### Ionisation energy, band gap and electron affinity of films with (110) faces

The ionisation energy, band gap and electron affinity of 10 films with (110) faces are shown below. They were computed with PySCF at the WC level. The crystal structures had been relaxed with PBE before these calculations.

```
crystal        crystal structure                     film  ionisation energy (eV)  band gap (eV)  electron affinity (eV)
In3SbP2(110)                   –  13 Å, Sb at the surface                   4.292            0.3                     4.0
InAs(110)            zinc blende                    8.7 Å                   4.923            0.8                     4.2
PbTe(110)              rock salt                    9.3 Å                   4.844            0.9                     3.9
InP(110)                       –   13 Å, P at the surface                   5.250            0.9                     4.3
Zn3TeSe2(110)                  –  12 Å, Te at the surface                   5.064            1.3                     3.8
Zn3Se2S(110)                   –   12 Å, S at the surface                   5.615            1.5                     4.1
ZnSe(110)                      –  12 Å, Se at the surface                   5.592            1.6                     4.0
BN(110)              zinc blende                    5.1 Å                   6.624            2.5                     4.1
CsKSnCl6(110)              F-43m                   14.9 Å                   7.234            2.6                     4.7
Li2S(110)           antifluorite                   10.1 Å                   5.491            3.5                     2.0
```

Of the crystals in the table, CsKSnCl6(110) has the highest ionisation energy, at 7.234 eV. In3SbP2(110) has the lowest, at 4.292 eV. The band gap and the ionisation energy tend to rise together. A larger band gap usually goes with a higher ionisation energy. The tendency does not hold for Li2S(110) and Zn3Se2S(110). The band gap of Li2S(110) is larger: 3.5 eV against 1.5 eV. But its ionisation energy is lower: 5.491 eV against 5.615 eV. The 3 crystals that contain indium have a mean ionisation energy of 4.822 eV. The others have a mean of 5.781 eV.